This table holds the formation energy and volume per atom that I calculated for 10 crystals that contain platinum. The calculations were done with PBE in GPAW.

| crystal | formation energy (eV/atom) | volume per atom (Å³) |
|---|---|---|
| Ta2PtWGe4 (Pm) | 0.059 | 16.49 |
| Mn2FePt (P4/mmm) | −0.063 | 13.04 |
| GaFe6Pt (P4/mmm) | −0.081 | 12.62 |
| Pt6SbAs (I4mm) | −0.112 | 16.78 |
| AlCuPt (Fmmm) | −0.280 | 16.11 |
| CoNi2PtSi8 (P4mm) | −0.400 | 13.99 |
| NiPt3Si4 (I4mm) | −0.520 | 14.18 |
| Ni3Pt5Si6Ge2 (Pm) | −0.537 | 14.59 |
| NiPt2IrSi4 (Pm) | −0.623 | 14.45 |
| Zr4PdPt3Si4 (Pm) | −1.125 | 16.56 |

In this table, knowing the formation energy of a crystal tells me little about its volume per atom. Among the entries, 5 crystals contain silicon. Their mean formation energy comes to −0.641 eV/atom, while the remaining crystals give −0.095 eV/atom.